## Table of distance to the site's neighbours and change in volume per atom for point defects in crystals that contain molybdenum

The table below holds the distance to the site's neighbours and change in volume per atom of 11 point defects in crystals that contain molybdenum. All values were calculated with r2SCAN in the unnamed code.

\begin{tabular}{lrrrr}
\hline
crystal & crystal structure & defect & mean distance to neighbours (Å) & change in volume (\%) \\
\hline
WMo & CsCl type & 12.5\% Pb & 2.83 & 2.6 \\
MgMoN2 & P6\_3/mmc & In-doped, cell of 32 atoms & 2.22 & 2.6 \\
MoN & P6\_3/mmc & K-doped, cell of 32 atoms & 2.36 & 2.2 \\
VMoN2 & P-6m2 & Ta-doped, cell of 36 atoms & 2.13 & 1.4 \\
Mo3B2 & P4/mbm & Nb-doped, cell of 30 atoms & 2.64 & 0.6 \\
MoP & WC type & W-doped, cell of 36 atoms & 2.45 & 0.0 \\
Mo & bcc & Pd-doped, cell of 32 atoms & 2.78 & -0.1 \\
WMoSi2Ge2 & Amm2 & Mn-doped, cell of 36 atoms & 2.62 & -0.6 \\
MoB2 & R-3m & V-doped, cell of 24 atoms & 2.30 & -1.1 \\
TiAlMo2C2 & P6\_3/mmc & 25\% V & 2.02 & -1.5 \\
BaMoO4 & I4\_1/a & Na-doped, cell of 24 atoms & 2.71 & -3.1 \\
\hline
\end{tabular}

The values of change in volume per atom and distance to the site's neighbours in the table appear unrelated. Among the crystals, 3 contain nitrogen. Their mean distance to the site's neighbours is 2.24 Å, that of the others 2.54 Å. No crystal in the table exceeds the distance to the site's neighbours of WMo with 12.5% Pb (2.83 Å), and none falls below that of TiAlMo2C2 with 25% V (2.02 Å).